### Crystals that contain sulfur and their minimum direct gaps

We calculated the minimum direct gaps of 9 crystals that contain sulfur with PBEsol+U, using Quantum ESPRESSO, and the results are listed below. The crystal structures had been relaxed with PBEsol before these calculations. The mean atomic mass does not come out of the calculations but follows from the chemical formula.

```
crystal        structure  minimum direct gap (eV)  mean atomic mass (u)
CuCSN                R3m                     2.89                    30
ZnS          zinc blende                     2.20                    49
ZnS                  R3m                     2.22                    49
MgZnSeS             P3m1                     1.66                    50
Zn5SeS4              R3m                     1.69                    53
Zn4TeS3             P3m1                     0.29                    61
ZnCdSeS             P3m1                     0.58                    72
Li2HgSiTe3S           Cm                     0.67                    82
ZnPbSeS             P3m1                     1.47                    96
```

If you compare pairs of crystals, the one with the higher mean atomic mass mostly has the smaller minimum direct gap. An example that breaks the pattern: ZnPbSeS (mean atomic mass 96 u, minimum direct gap 1.47 eV) and Zn4TeS3 (mean atomic mass 61 u, minimum direct gap 0.29 eV). Although the mean atomic mass of ZnPbSeS is higher, its minimum direct gap is larger. CuCSN comes out on top in minimum direct gap, at 2.89 eV, while Zn4TeS3 sits at the bottom with 0.29 eV. A calculated crystal is not always one that can be made. Some of the crystals here exist only on paper, and calculations like these cannot settle the question.